# Minimum optical phonon frequency, maximum zone-centre phonon frequency without LO shift and mean nearest-neighbour distance across crystals that contain phosphorus

For 13 crystals that contain phosphorus I calculated the minimum optical phonon frequency, maximum zone-centre phonon frequency without LO shift and mean nearest-neighbour distance with GFN1-xTB, using tblite 0.8.0. The results are in the table below.

```
crystal,min. optical phonon at Γ (cm⁻¹),"max. phonon at Γ, no LO shift (cm⁻¹)",mean nearest-neighbour distance (Å)
In3AsP2 (Cc),34.1,342,2.59
GaIn4AsP4 (R3m),24.8,363,2.53
Ga4SbAs2P (P-42m),53.3,281,2.50
Al2In4SbP5 (Cm),-37.0,377,2.48
Ga5InAs3P3 (Pm),39.8,344,2.44
Al3GaInP5 (Imm2),58.0,400,2.43
Al5InP6 (P3m1),40.1,407,2.41
Al5InAs4P2 (Pmm2),28.5,404,2.41
Al6AsP5 (C222),93.6,404,2.40
Al3As2P (I-4m2),62.3,401,2.40
Al5AsP4 (I-4),115.2,398,2.40
Al4SbP3 (Cm),39.8,421,2.39
B5SbAs2P2 (Imm2),90.4,753,2.03
```

Crystals with a higher maximum zone-centre phonon frequency without LO shift mostly have a smaller mean nearest-neighbour distance, though not in every case. One case against the trend: for Al5InP6 the maximum zone-centre phonon frequency without LO shift is 407 cm⁻¹ and the mean nearest-neighbour distance is 2.41 Å, for Al3As2P the maximum zone-centre phonon frequency without LO shift is 401 cm⁻¹ and the mean nearest-neighbour distance is 2.40 Å. The higher maximum zone-centre phonon frequency without LO shift here comes with the larger mean nearest-neighbour distance. Of all entries, In3AsP2 has the largest mean nearest-neighbour distance, at 2.59 Å, and B5SbAs2P2 has the smallest, at 2.03 Å.

If you see a negative frequency in this table, read it as imaginary. It tells us that the structure is not stable in the form I computed.